Single layers: minimum direct gap and electron affinity

For 8 single layers, the table gives the minimum direct gap and electron affinity as calculated with r2SCAN+rVV10 using VASP 6.6.1. All structures come from an earlier relaxation with PBE.

| crystal | minimum direct gap (eV) | electron affinity (eV) |
|---|---|---|
| Ge4Te3Se | 1.019 | 3.437 |
| BiSb3Se6 | 1.119 | 4.988 |
| WMoTe4 | 1.160 | 3.805 |
| Sb2S3 | 1.176 | 5.167 |
| WMoSe4 | 1.573 | 3.886 |
| WMoS4 | 1.833 | 4.221 |
| WMoO4 | 1.899 | 5.627 |
| MgSnO2 | 2.644 | 2.829 |

Sorting the table by minimum direct gap leaves the electron affinity without a clear pattern.